Crystals that contain titanium compared by mean nearest-neighbour distance, maximum zone-centre phonon frequency without LO shift, density and minimum optical phonon frequency

For 12 crystals that contain titanium, the mean nearest-neighbour distance, maximum zone-centre phonon frequency without LO shift, density and minimum optical phonon frequency given here were computed with MACE-MPA-0+D3(BJ), using MACE 0.3.16.

```json
[
  {"crystal": "TiSi2CO8", "structure": "P3", "mean nearest-neighbour distance (Å)": 1.5387, "max. phonon at Γ, no LO shift (cm⁻¹)": 1167.08, "density (g/cm³)": 2.250, "min. optical phonon at Γ (cm⁻¹)": -104.98},
  {"crystal": "TiSiO4", "structure": "P2", "mean nearest-neighbour distance (Å)": 1.6758, "max. phonon at Γ, no LO shift (cm⁻¹)": 1096.67, "density (g/cm³)": 2.318, "min. optical phonon at Γ (cm⁻¹)": -80.82},
  {"crystal": "SrTiAl2O6", "structure": "R32", "mean nearest-neighbour distance (Å)": 1.9091, "max. phonon at Γ, no LO shift (cm⁻¹)": 818.96, "density (g/cm³)": 4.679, "min. optical phonon at Γ (cm⁻¹)": -351.05},
  {"crystal": "ZrTi2Pb3O9", "structure": "Cmmm", "mean nearest-neighbour distance (Å)": 2.1016, "max. phonon at Γ, no LO shift (cm⁻¹)": 813.72, "density (g/cm³)": 8.017, "min. optical phonon at Γ (cm⁻¹)": -177.55},
  {"crystal": "TiAl2PbO6", "structure": "Imm2", "mean nearest-neighbour distance (Å)": 1.9260, "max. phonon at Γ, no LO shift (cm⁻¹)": 791.76, "density (g/cm³)": 6.484, "min. optical phonon at Γ (cm⁻¹)": -194.42},
  {"crystal": "Ba2CaTi3O9", "structure": "Cmmm", "mean nearest-neighbour distance (Å)": 2.1292, "max. phonon at Γ, no LO shift (cm⁻¹)": 790.08, "density (g/cm³)": 5.370, "min. optical phonon at Γ (cm⁻¹)": -147.17},
  {"crystal": "BaCaTiSnO6", "structure": "I-4", "mean nearest-neighbour distance (Å)": 2.1088, "max. phonon at Γ, no LO shift (cm⁻¹)": 751.71, "density (g/cm³)": 5.716, "min. optical phonon at Γ (cm⁻¹)": -89.94},
  {"crystal": "Ti2N2O", "structure": "Cmc2_1", "mean nearest-neighbour distance (Å)": 1.8635, "max. phonon at Γ, no LO shift (cm⁻¹)": 749.88, "density (g/cm³)": 2.903, "min. optical phonon at Γ (cm⁻¹)": 121.22},
  {"crystal": "BaTiSnPbO6", "structure": "I-4", "mean nearest-neighbour distance (Å)": 2.1404, "max. phonon at Γ, no LO shift (cm⁻¹)": 721.66, "density (g/cm³)": 7.612, "min. optical phonon at Γ (cm⁻¹)": -41.25},
  {"crystal": "CaTiO3", "structure": "cubic perovskite", "mean nearest-neighbour distance (Å)": 2.0917, "max. phonon at Γ, no LO shift (cm⁻¹)": 586.66, "density (g/cm³)": 3.915, "min. optical phonon at Γ (cm⁻¹)": -113.86},
  {"crystal": "TiO2", "structure": "I4_1/amd", "mean nearest-neighbour distance (Å)": 1.9469, "max. phonon at Γ, no LO shift (cm⁻¹)": 565.73, "density (g/cm³)": 3.816, "min. optical phonon at Γ (cm⁻¹)": 112.10},
  {"crystal": "HfTiI8", "structure": "C2", "mean nearest-neighbour distance (Å)": 2.7111, "max. phonon at Γ, no LO shift (cm⁻¹)": 248.34, "density (g/cm³)": 5.358, "min. optical phonon at Γ (cm⁻¹)": 25.69}
]
```

As a rule, though with exceptions, a crystal whose mean nearest-neighbour distance is larger also has a higher density. Among the crystals that break the pattern are HfTiI8 and ZrTi2Pb3O9, where a larger mean nearest-neighbour distance for HfTiI8 (2.7111 Å against 2.1016 Å) goes with a lower density (5.358 g/cm³ against 8.017 g/cm³). Although ZrTi2Pb3O9 and Ba2CaTi3O9 are almost equal in mean nearest-neighbour distance (2.1016 Å and 2.1292 Å), they differ markedly in density (8.017 g/cm³ and 5.370 g/cm³). Where the table gives a negative phonon frequency, that frequency is in fact imaginary, so the crystal is not stable in the structure shown.